Calculated values of density and mean nearest-neighbour distance for 15 crystals of two elements follow. Method: PBEsol. Program: VASP.

```
crystal,density (g/cm³),mean nearest-neighbour distance (Å)
Li2Pt3 (R-3m),14.401,2.607
ZnHg (WC type),11.607,2.806
Cu3Sn (Fm-3m),9.244,2.623
Al3Pd5 (Pbam),9.016,2.546
AcN (wurtzite),8.258,2.518
AlRh (P3m1),7.575,2.485
LiPd (CsCl type),7.414,2.545
TiNb (P-3m1),6.763,2.837
PbBr2 (fluorite),6.340,3.149
SiSn (C2/m),4.531,2.532
GeS2 (I4/mcm),4.082,2.320
Si11Sn (Pmm2),2.810,2.368
Be12Co (I4/mmm),2.684,2.116
MgC2 (P4_2/mnm),2.128,1.552
MgH2 (Pbcn),1.486,1.902
```

A larger mean nearest-neighbour distance mostly goes with a higher density in this table. Compare PbBr2 and Al3Pd5: mean nearest-neighbour distance 3.149 Å against 2.546 Å, density 6.340 g/cm³ against 9.016 g/cm³. Despite the larger mean nearest-neighbour distance, PbBr2 has the lower density. The highest density belongs to Li2Pt3, at 14.401 g/cm³. The lowest density belongs to MgH2, at 1.486 g/cm³.